For 10 films that contain hafnium, the table reports minimum direct gap, ionisation energy and electron affinity as obtained from calculations with PBEsol. These calculations were carried out in CP2K. Before these calculations, all structures had been relaxed with PBE.

```
crystal	crystal structure	film	minimum direct gap (eV)	ionisation energy (eV)	electron affinity (eV)
BaSrZrHfO6(100)	I-4	8.8 Å	3.7	5.77	2.22
ZrHfO4(100)	P2_1	5.1 Å	3.5	7.43	4.00
HfO2(001)	Pbca	5.1 Å	3.2	7.32	4.15
Ba2HfO4(001)	I4/mmm	13.5 Å	3.1	3.70	0.77
Zr3HfO8(010)	Immm	10.4 Å	2.7	7.07	4.49
HfTiO4(100)	C2/m	15.4 Å	2.5	6.14	3.91
HfPbS3(010)	Pnma	7.6 Å	1.9	6.37	4.49
HfGeO4(010)	Cmmm	6.7 Å	1.9	7.58	5.73
HfSnO4(010)	Cmmm	10.3 Å	1.0	7.06	6.12
HfTi2Si3C6(010)	Cm	14.5 Å	0.9	4.29	3.81
```

Of the crystals listed, HfGeO4(010) has the highest ionisation energy, at 7.58 eV. The lowest ionisation energy belongs to Ba2HfO4(001), at 3.70 eV. In most cases, a larger electron affinity goes with a higher ionisation energy. One exception concerns HfSnO4(010) and ZrHfO4(100). Of the two, HfSnO4(010) has the larger electron affinity, at 6.12 eV compared with 4.00 eV. Its ionisation energy of 7.06 eV is nevertheless lower than the 7.43 eV found for ZrHfO4(100).